This table holds formation energy and lattice parameter c for 7 crystals of space group C2/m that contain sulfur. The values come from r2SCAN+D4 calculations run in VASP. The mean atomic mass is not a result of the calculations. It follows directly from the formula.

| crystal | formation energy (eV/atom) | mean atomic mass (u) | c (Å) |
|---|---|---|---|
| Ga2S5 | -0.491 | 43 | 8.63 |
| Mg3Bi2S2Cl8 | -1.412 | 56 | 8.84 |
| Ga2Se2S3 | -0.481 | 56 | 8.87 |
| Zn3Bi2S2Cl8 | -1.087 | 64 | 9.01 |
| Cd3Bi2S2Cl8 | -1.095 | 74 | 9.10 |
| BiS2 | -0.427 | 91 | 11.44 |
| Hg3Bi2S2Cl8 | -0.919 | 91 | 9.31 |

The mean atomic mass and the lattice parameter c tend to rise together: a higher mean atomic mass usually comes with a larger lattice parameter c. Replacing one element by its heavier group neighbours, as in Zn3Bi2S2Cl8 9.01 Å, Cd3Bi2S2Cl8 9.10 Å, Hg3Bi2S2Cl8 9.31 Å, increases the lattice parameter c each time.